Listed below are the minimum optical phonon frequency, formation energy, mean nearest-neighbour distance and maximum zone-centre phonon frequency without LO shift of 13 crystals that contain nitrogen, as obtained from calculations at the PET-OMAD-S level with UPET 0.3.1.

| crystal | structure | min. optical phonon at Γ (cm⁻¹) | formation energy (eV/atom) | mean nearest-neighbour distance (Å) | max. phonon at Γ, no LO shift (cm⁻¹) |
|---|---|---|---|---|---|
| ZrHfTi2N4 | R3m | 115.96 | -1.930 | 2.1676 | 581 |
| ZrHfTi2N4 | Cmmm | 116.05 | -1.911 | 2.1812 | 657 |
| HfTaN2 | P-6m2 | 112.27 | -1.605 | 2.2047 | 648 |
| ZrTiN | Pmn2_1 | 118.57 | -1.417 | 2.1351 | 580 |
| Hf3AlN2 | Immm | -53.20 | -0.965 | 2.2487 | 518 |
| Al4GaIn2N7 | Imm2 | 78.50 | -0.883 | 1.9337 | 767 |
| ScAl2BiN4 | R-3m | 49.30 | -0.853 | 2.1590 | 667 |
| TiMo5N6 | C2/m | 148.72 | -0.812 | 2.1361 | 630 |
| Zr8Mo4CN3 | P-3m1 | -73.88 | -0.618 | 2.4207 | 549 |
| MoN | P6_3/mmc | 117.80 | -0.614 | 2.1458 | 618 |
| NbW3CN3 | Cm | 52.39 | -0.171 | 1.9788 | 739 |
| Ga2In4As3N3 | P3m1 | 23.50 | 0.032 | 2.2130 | 574 |
| Pt2BrN | P-4m2 | 98.72 | 0.439 | 2.1609 | 717 |

Among the crystals in the table, Zr8Mo4CN3 has the largest mean nearest-neighbour distance, at 2.4207 Å, and Al4GaIn2N7 has the smallest mean nearest-neighbour distance, at 1.9337 Å. On the whole, a larger mean nearest-neighbour distance is accompanied by a lower maximum zone-centre phonon frequency without LO shift. One departure from the trend concerns ZrHfTi2N4 (Cmmm) and ZrTiN. With 2.1812 Å against 2.1351 Å, ZrHfTi2N4 (Cmmm) has the larger mean nearest-neighbour distance, but its maximum zone-centre phonon frequency without LO shift (657 cm⁻¹) is higher than that of ZrTiN (580 cm⁻¹). The comparison of Pt2BrN with TiMo5N6 gives a further exception. With 2.1609 Å, the mean nearest-neighbour distance of Pt2BrN is larger than the 2.1361 Å of TiMo5N6, whereas the maximum zone-centre phonon frequency without LO shift of Pt2BrN, at 717 cm⁻¹, is higher than that of TiMo5N6, at 630 cm⁻¹. In the table of phonon frequencies, negative values denote imaginary frequencies, which indicate that the structure is not stable in this form. These calculations do not indicate whether each crystal can be produced. Some of the crystals considered exist only on paper.